Here are 14 films with (110) faces with their work function and mean nearest-neighbour distance, calculated with PBEsol using the unnamed plane-wave code.

```
crystal,crystal structure,film,work function (eV),mean nearest-neighbour distance (Å)
Au(110),fcc,13.0 Å,5.1,2.820
Pt(110),fcc,15.2 Å,5.4,2.708
TiNbAl2Ag4(110),–,"8 Å, Nb at the surface",4.4,2.696
CuSn4(110),Ccce,8.3 Å,4.1,2.653
MoSi2(110),I4/mmm,11.3 Å,4.2,2.544
Al4CuAu(110),Cmme,6.6 Å,4.6,2.521
MoSiGe(110),I4mm,4.6 Å,4.3,2.512
IrSnSe(110),P2_1/c,8.6 Å,5.1,2.466
Cu(110),–,"9 Å, Cu at the surface",4.5,2.459
NbP(110),I4_1md,5.9 Å,3.9,2.452
AlNi(110),–,"12 Å, Al at the surface",4.8,2.447
MnAlCo2(110),Heusler,9.9 Å,4.8,2.400
Ga5Sb2P3(110),–,"10 Å, Sb at the surface",4.1,2.370
VAlCo2(110),Heusler,4.0 Å,4.7,2.299
```

I can't see any clear relation between the work function and the mean nearest-neighbour distance in this table. In terms of mean nearest-neighbour distance, the range runs from 2.299 Å for VAlCo2(110) up to 2.820 Å for Au(110).